## Table of change in volume per atom and substitution energy for hafnium-doped crystals

The following table collects the calculated change in volume per atom and substitution energy of 8 hafnium-doped crystals. The calculations were carried out in the unnamed plane-wave code at the r2SCAN level.

| crystal | crystal structure | defect | change in volume (%) | substitution energy (eV) |
|---|---|---|---|---|
| Cu3SbSe4 | I-42m | Hf-doped, cell of 32 atoms | -0.515 | -3.01 |
| BiVO4 | I4_1/a | Hf-doped, cell of 24 atoms | -4.892 | -0.65 |
| Ti3WC4 | R-3m | Hf-doped, cell of 32 atoms | 1.479 | 0.21 |
| Zr2PtIr3Si4 | P-4m2 | Hf-doped, cell of 30 atoms | -0.187 | 0.46 |
| TiNb2Mo3 | P4/mmm | Hf-doped, cell of 24 atoms | 0.664 | 0.46 |
| Ta5W4Mo | P4/mmm | Hf-doped, cell of 40 atoms | 0.392 | 0.67 |
| Ca3InO | Pm-3m | Hf-doped, cell of 35 atoms | -1.242 | 0.71 |
| LaTaO4 | Cmc2_1 | Hf-doped, cell of 24 atoms | -3.669 | 1.83 |

- The change in volume per atom ranges from -4.892 % for Hf-doped BiVO4 to 1.479 % for Hf-doped Ti3WC4.
- No systematic dependence of the change in volume per atom on the substitution energy can be discerned among the crystals listed.
- Of the crystals listed, 3 contain oxygen. Their mean change in volume per atom is -3.268 %, while that of the others is 0.367 %.

The defect energies are for neutral defects, with atoms exchanged with the pure elements.